### Table of mean nearest-neighbour distance, lattice parameter b, density and lattice parameter c for crystals of space group Pnnm

The mean nearest-neighbour distance, lattice parameter b, density and lattice parameter c given here for 6 crystals of space group Pnnm are calculated values, obtained with TPSS in VASP.

```
crystal  mean nearest-neighbour distance (Å)  b (Å)  density (g/cm³)  c (Å)
PtGe2                                 2.5173   6.28           10.551   2.93
RuSb2                                 2.6346   6.72            8.915   3.19
PtSi2                                 2.3862   6.05            8.732   2.80
RuTe2                                 2.6385   6.45            8.515   4.04
FeTe2                                 2.5459   6.23            8.179   3.87
FeS2                                  2.2300   5.42            4.886   3.38
```

Values of mean nearest-neighbour distance extend from 2.2300 Å, calculated for FeS2, up to 2.6385 Å, calculated for RuTe2. As a rule, crystals whose lattice parameter b is larger also have a larger mean nearest-neighbour distance. The tendency is not followed by PtGe2 and FeTe2. Although the lattice parameter b of PtGe2 is larger (6.28 Å against 6.23 Å), its mean nearest-neighbour distance is smaller than that of FeTe2 (2.5173 Å against 2.5459 Å).